**Crystals of two elements compared by density, elastic constant C11 and elastic constant C44**

The table below lists the density, elastic constant C11 and elastic constant C44 of 10 crystals of two elements, calculated with PBEsol in VASP.

| crystal | structure | density (g/cm³) | C11 (GPa) | C44 (GPa) |
|---|---|---|---|---|
| NbIr3 | Cu3Au type | 19.00 | 569 | 270.08 |
| AlPt3 | Cu3Au type | 17.50 | 363 | 131.18 |
| Cr3Ga | Pm-3n | 8.04 | 452 | 115.06 |
| GaAu3 | Cu3Au type | 16.39 | 160 | 14.17 |
| CuCl | rock salt | 5.25 | 90 | 9.59 |
| CuRh | WC type | 10.87 | 360 | 55.07 |
| ZrZn2 | cubic Laves | 7.63 | 194 | 58.83 |
| CaSn3 | Cu3Au type | 6.37 | 74 | 29.25 |
| Ti3Sb | Pm-3n | 6.44 | 223 | 13.59 |
| AgCl | rock salt | 5.90 | 78 | 4.63 |

Crystals with a higher density mostly have a higher elastic constant C44 as well, though not in every case. Compare GaAu3 with ZrZn2. The density of GaAu3 is higher (16.39 g/cm³ against 7.63 g/cm³), yet its elastic constant C44 (14.17 GPa) is lower than that of ZrZn2 (58.83 GPa). The highest density in the table belongs to NbIr3 (19.00 g/cm³), the lowest to CuCl (5.25 g/cm³).